Surface energy and mean nearest-neighbour distance of films with (110) faces

For 20 films with (110) faces we calculated the surface energy and mean nearest-neighbour distance with SevenNet-l3i5, using SevenNet 0.13.0, and the results are collected in the following table.

| crystal | crystal structure | film | surface energy (J/m²) | mean nearest-neighbour distance (Å) |
|---|---|---|---|---|
| SiGeO4(110) | C222_1 | 10.2 Å | 1.023 | 1.667 |
| CrWN2(110) | I4mm | 3.9 Å | 1.587 | 1.916 |
| Mg4ZnO5(110) | I4/m | 4.7 Å | 1.598 | 2.020 |
| CoNiSi2(110) | Pmm2 | 8.6 Å | 0.995 | 2.294 |
| CoSi2(110) | fluorite | 7.5 Å | 1.601 | 2.316 |
| Ca3CdO4(110) | P4/mmm | 4.8 Å | 0.593 | 2.327 |
| WP(110) | I4_1md | 5.7 Å | 1.853 | 2.359 |
| GaAs(110) | zinc blende | 4.1 Å | 0.460 | 2.410 |
| AlCo(110) | CsCl type | 6.0 Å | 1.836 | 2.423 |
| CrSi2(110) | I4/mmm | 10.8 Å | 1.636 | 2.450 |
| AlFe(110) | CsCl type | 16.3 Å | 1.530 | 2.467 |
| Al2NiRu(110) | P4/mmm | 8.4 Å | 1.756 | 2.492 |
| W2MoSi6(110) | C2/m | 8.5 Å | 1.930 | 2.506 |
| HfReTe2S2(110) | Imm2 | 5.3 Å | 0.347 | 2.515 |
| Al3NiCuPt(110) | P4mm | 6.3 Å | 1.114 | 2.529 |
| CrAlMo(110) | I4mm | 11.0 Å | 1.937 | 2.552 |
| LaPtGe(110) | I4_1md | 4.6 Å | 0.887 | 2.609 |
| AlPt(110) | CsCl type | 6.6 Å | 1.004 | 2.627 |
| InAs(110) | zinc blende | 15.3 Å | 0.421 | 2.671 |
| ScAl(110) | CsCl type | 7.1 Å | 1.111 | 2.891 |

In this table the surface energy and the mean nearest-neighbour distance are not related in any clear way. With surface energies of 1.023 J/m² and 1.004 J/m², SiGeO4(110) and AlPt(110) are nearly alike in this respect, yet the mean nearest-neighbour distance of SiGeO4(110) is 1.667 Å and that of AlPt(110) is 2.627 Å. Of the crystals in the table, ScAl(110) has the largest mean nearest-neighbour distance, at 2.891 Å, and SiGeO4(110) has the smallest mean nearest-neighbour distance, at 1.667 Å.